### Ionisation energy, mean nearest-neighbour distance, minimum direct gap and surface energy across films that contain phosphorus

Using PBEsol as implemented in VASP 6.6.1, we obtain the ionisation energy, mean nearest-neighbour distance, minimum direct gap and surface energy of 13 films that contain phosphorus, shown in the table.

| crystal | crystal structure | film | ionisation energy (eV) | mean nearest-neighbour distance (Å) | minimum direct gap (eV) | surface energy (J/m²) |
|---|---|---|---|---|---|---|
| In2PBr(100) | Pmn2_1 | 6.2 Å | 4.675 | 2.70 | 0.3 | 0.402 |
| In5SbAs3P(11-20) | R3m | 6.5 Å | 4.916 | 2.62 | 0.5 | 0.541 |
| In2AsP(11-20) | R3m | 6.3 Å | 5.064 | 2.56 | 0.8 | 0.639 |
| GaInSbP(11-20) | R3m | 8.5 Å | 4.883 | 2.46 | 1.1 | 0.577 |
| GaIn2As2P(010) | Cm | 4.2 Å | 5.229 | 2.42 | 1.7 | 0.511 |
| Ga3As2P(100) | I-4m2 | 7.9 Å | 5.045 | 2.39 | 1.3 | 0.741 |
| Al2Ga2InP5(100) | I-4m2 | 7.8 Å | 5.344 | 2.36 | 1.5 | 0.857 |
| Al2GaInP4(11-20) | P3m1 | 5.9 Å | 5.663 | 2.36 | 1.2 | 0.809 |
| Al4AsP3(010) | Cm | 7.8 Å | 5.673 | 2.35 | 1.5 | 0.920 |
| Al4GaAs2P3(11-20) | R3m | 3.9 Å | 5.754 | 2.33 | 2.1 | 0.718 |
| Al2PN(010) | Cm | 15.6 Å | 5.502 | 1.99 | 2.5 | 1.046 |
| AlBPN(11-20) | R3m | 4.7 Å | 5.145 | 1.69 | 0.4 | 1.720 |
| GaPO4(100) | I-4 | 9.9 Å | 8.520 | 1.59 | 3.3 | 0.915 |

In most cases, the crystal with the larger minimum direct gap also has the higher ionisation energy. Compared with AlBPN(11-20), GaInSbP(11-20) has a larger minimum direct gap (1.1 eV against 0.4 eV) but a lower ionisation energy (4.883 eV against 5.145 eV), contrary to the trend. GaIn2As2P(010) also departs from the trend. It has the larger minimum direct gap (1.7 eV against 1.2 eV for Al2GaInP4(11-20)), yet its ionisation energy is lower (5.229 eV against 5.663 eV). For the 7 crystals that contain indium, we find a mean minimum direct gap of 1.0 eV. The remaining crystals average 1.9 eV.